The table below lists the band gap, ionisation energy and electron affinity of 10 films that contain arsenic, all calculated with PBEsol+D3 in SIESTA 5.4.2. The crystal structures had been relaxed beforehand with PBEsol.

| crystal | crystal structure | film | band gap (eV) | ionisation energy (eV) | electron affinity (eV) |
|---|---|---|---|---|---|
| Ga2SbAs(110) | – | 9 Å, As at the surface | 0.67 | 4.6 | 3.98 |
| Ga2AsP(100) | P-4m2 | 5.9 Å | 0.15 | 5.0 | 4.87 |
| AlGa2As2P(11-20) | P3m1 | 7.9 Å | 1.06 | 5.2 | 4.11 |
| AlGaAg2As2I2(100) | C2 | 12.3 Å | 0.92 | 4.9 | 3.98 |
| Ga5As3P2(11-20) | R3m | 5.9 Å | 0.23 | 5.1 | 4.85 |
| Ca3AsN(001) | Pnma | 10.0 Å | 0.75 | 1.3 | 0.50 |
| Al3Ga2Sb4As(11-20) | R3m | 4.3 Å | 1.39 | 5.0 | 3.60 |
| Al5As4P(010) | Cm | 8.0 Å | 1.10 | 5.3 | 4.24 |
| B10As2P3N5(11-20) | – | 7 Å, As at the surface | 0.21 | 4.8 | 4.61 |
| Be3Si3AsP5(11-20) | – | 11 Å, As at the surface | 0.16 | 5.1 | 4.96 |

On the whole, crystals with a larger band gap have a smaller electron affinity, though not every pair follows this. Al5As4P(010) goes against this: its band gap is larger than that of Ca3AsN(001) (1.10 eV against 0.75 eV), yet its electron affinity is larger (4.24 eV against 0.50 eV).

The 4 crystals that contain aluminium have a mean band gap of 1.12 eV. The others average 0.36 eV. Looking down the band gap column, the largest value belongs to Al3Ga2Sb4As(11-20) (1.39 eV) and the smallest to Ga2AsP(100) (0.15 eV).